Listed here are change in volume per atom, distance to the site's neighbours and substitution energy for 13 point defects in crystals that contain phosphorus. The values were obtained from calculations with PET-MAD-S 1.6+D3(BJ) in UPET.

| crystal | crystal structure | defect | change in volume (%) | mean distance to neighbours (Å) | substitution energy (eV) |
|---|---|---|---|---|---|
| TaNbP4 | Cm | Hf-doped, cell of 36 atoms | 0.82 | 2.7925 | -0.34 |
| Ga4As3P | P-43m | S-doped, cell of 32 atoms | 0.65 | 2.4928 | -0.18 |
| ZnGeP2 | I-42d | As-doped, cell of 32 atoms | 0.77 | 2.4074 | 0.17 |
| AlP | zinc blende | As-doped, cell of 54 atoms | 0.40 | 2.4120 | 0.29 |
| Au2P3 | C2/m | Ag-doped, cell of 30 atoms | 0.25 | 2.3964 | 0.30 |
| Al5As2P3 | I-4m2 | Si-doped, cell of 50 atoms | -0.36 | 2.3676 | 0.93 |
| Ga5As3P2 | R3m | N-doped, cell of 40 atoms | -2.50 | 2.0891 | 1.38 |
| NbP | I4_1md | W-doped, cell of 36 atoms | -0.57 | 2.4896 | 1.48 |
| In3AsP2 | Pmm2 | Ge-doped, cell of 24 atoms | 0.20 | 2.5658 | 1.48 |
| AlIn3P4 | P-43m | Hg-doped, cell of 32 atoms | 1.24 | 2.5251 | 1.85 |
| In2AsP | R3m | Ru-doped, cell of 28 atoms | -1.87 | 2.3345 | 2.05 |
| Al2PN | P3m1 | Hg-doped, cell of 36 atoms | 1.94 | 2.4240 | 2.43 |
| Al5As3P2 | R3m | Sn-doped, cell of 30 atoms | 1.83 | 2.5718 | 3.00 |

Sn-doped Al5As3P2 shows the highest substitution energy of the table and Hf-doped TaNbP4 the lowest. No clear relation between the change in volume per atom and the substitution energy is seen in this table. The mean substitution energy is 1.70 eV for the 5 crystals that contain aluminium and 0.79 eV for all others. Neutral defects are assumed throughout, with energies for atoms exchanged with the pure elements.